### Crystals that contain sulfur: effective electron mass and minimum direct gap

The numbers below are calculated, not measured. They give effective electron mass and minimum direct gap for 10 crystals that contain sulfur, from GLLB-SC runs in GPAW. I didn't relax the structures with the method used here. They had been relaxed with r2SCAN beforehand. The mean atomic mass follows from the formula alone. The calculations don't give it.

| crystal | mean atomic mass (u) | electron mass (mₑ) | minimum direct gap (eV) |
|---|---|---|---|
| CaS (rock salt) | 36 | 0.446 | 5.481 |
| Mg2ZnCdSeS3 (Cm) | 50 | 0.235 | 3.762 |
| Sr2SnS4 (Ama2) | 60 | 0.595 | 4.587 |
| Ga2GeS (I-42d) | 61 | 0.084 | 1.439 |
| BeCd2SeS2 (Imm2) | 63 | 0.201 | 2.876 |
| InS (Pnnm) | 73 | 0.392 | 2.745 |
| MgPbS2 (P3m1) | 74 | 0.590 | 2.980 |
| SnSeS (Cc) | 77 | 0.352 | 2.912 |
| Cd5SnSeS5 (Cm) | 77 | 0.399 | 2.705 |
| ZnHgS2 (P3m1) | 83 | 0.114 | 1.065 |

Minimum direct gap and mean atomic mass tend to go opposite ways. Where the minimum direct gap is larger, the mean atomic mass is usually lower. Compare SnSeS with Ga2GeS. SnSeS has a larger minimum direct gap (2.912 eV against 1.439 eV). Its mean atomic mass, though, is higher: 77 u against 61 u.